The table gives band gap and volume per atom of 7 crystals that contain beryllium. These are calculated values, obtained with PBEsol+D3(BJ) in GPAW.

\begin{tabular}{lrr}
\hline
crystal & band gap (eV) & volume per atom (Å³) \\
\hline
BeCl2 (CdI2 type) & 5.68 & 16.3 \\
BeO (rock salt) & 8.29 & 5.9 \\
CsRbNa2Be2F8 (P3) & 6.35 & 16.5 \\
RbNaBeF4 (P6\_3) & 6.35 & 15.8 \\
BeCd3TeSe3 (P3m1) & 0.86 & 25.6 \\
BeO (P4\_2/mnm) & 7.04 & 7.2 \\
Zn2BeSeS2 (P3m1) & 2.12 & 18.1 \\
\hline
\end{tabular}

Crystals with a larger band gap mostly have a smaller volume per atom. CsRbNa2Be2F8 and BeCl2 do not fit. With 6.35 eV against 5.68 eV, CsRbNa2Be2F8 has the larger band gap. Its volume per atom, 16.5 Å³, is nonetheless larger than that of BeCl2, 16.3 Å³. The band gap of BeO (rock salt) is the largest in the set (8.29 eV). The band gap of BeCd3TeSe3 is the smallest (0.86 eV). As a rule, PBEsol+D3(BJ) underestimates band gaps compared with measurement.